Survey of defect formation energy and gap between filled and empty levels across point defects in crystals that contain zirconium

This table reports calculated defect formation energy and gap between filled and empty levels for 11 point defects in crystals that contain zirconium. All values come from PBEsol calculations performed in VASP 6.6.1.

| crystal | crystal structure | defect | defect formation energy (eV) | gap between filled and empty levels (eV) |
|---|---|---|---|---|
| ZrMnF6 | Fm-3m | Mn vacancy, cell of 31 atoms | 5.22 | 0.0 |
| Zr3N4 | I-43d | F interstitial, cell of 29 atoms | 1.26 | 0.0 |
| ZrHf3O8 | P1 | Hf vacancy (site 1 of 3), cell of 35 atoms | 17.60 | 0.0 |
| Zr2HfTiO8 | Pm | H interstitial, cell of 25 atoms | 0.99 | 0.0 |
| Zr2Sn2Se3S5 | Cm | Se-on-Sn antisite (next to 5 S and 1 Se), cell of 24 atoms | 1.71 | 0.0 |
| ZrTi3O8 | Pm | O vacancy (site 6 of 8), cell of 23 atoms | 6.24 | 0.2 |
| ZrGeO4 | Cmmm | Ge vacancy, cell of 23 atoms | 10.35 | 0.3 |
| ZrHfSe4 | – | Hf-on-Zr antisite, sheet, cell of 36 atoms | 0.02 | 0.3 |
| ZrHfSi2O8 | I-4 | Si vacancy (site 2 of 2), cell of 23 atoms | 14.21 | 0.4 |
| Zr3GeO8 | I-42m | Ge-on-Zr antisite (8-fold site), cell of 24 atoms | 7.97 | 2.1 |
| ZrO2 | P4_2/nmc | O interstitial, cell of 49 atoms | 1.73 | 4.0 |

The highest defect formation energy in the table belongs to the Hf vacancy in ZrHf3O8, with 17.60 eV. At the other end of the range lies the Hf-on-Zr antisite in ZrHfSe4, with 0.02 eV. The data do not indicate a systematic dependence of the gap between filled and empty levels on the defect formation energy. Of the crystals in the table, 7 contain oxygen. Their defect formation energy averages 8.44 eV, against 2.05 eV for the others. The Se-on-Sn antisite in Zr2Sn2Se3S5 and the O interstitial in ZrO2 have nearly the same defect formation energy (1.71 eV and 1.73 eV), yet their gap between filled and empty levels values differ clearly, at 0.0 eV against 4.0 eV. Defect energies are given for neutral defects, taking the pure elements as the source and sink of exchanged atoms.